**Crystals that contain titanium: Fermi velocity and volume per atom**

Using VASP and rVV10, we calculated the Fermi velocity and volume per atom of 11 crystals that contain titanium, and the table that follows lists them for each crystal.

```
crystal            mean Fermi velocity (×10⁵ m/s)  volume per atom (Å³)
TiCl2 (CdI2 type)                            2.82                  19.8
TiC (rock salt)                              5.59                  10.3
TiAl3 (I4/mmm)                               4.60                  15.9
TiTeS (P3m1)                                 2.53                  23.9
HfTiN2 (R3m)                                 4.47                  13.7
TiNb (CsCl type)                             3.65                  17.7
TiSn (NiAs type)                             2.79                  22.9
TiMo (Cmmm)                                  4.27                  16.2
TiAl2 (Immm)                                 3.19                  16.3
TiGeSnC (R3m)                                4.36                  20.1
TiNbN2 (P4/mmm)                              7.37                  10.5
```

As for the volume per atom, the two ends of the range are marked by TiTeS with 23.9 Å³ and by TiC with 10.3 Å³. Crystals with a larger volume per atom tend to have a lower Fermi velocity. Not every pair follows the trend. Compare TiGeSnC and TiAl2: the volume per atom is 20.1 Å³ for TiGeSnC and 16.3 Å³ for TiAl2, while the Fermi velocity is 4.36 ×10⁵ m/s and 3.19 ×10⁵ m/s, so here the Fermi velocity is higher for the crystal whose volume per atom is larger.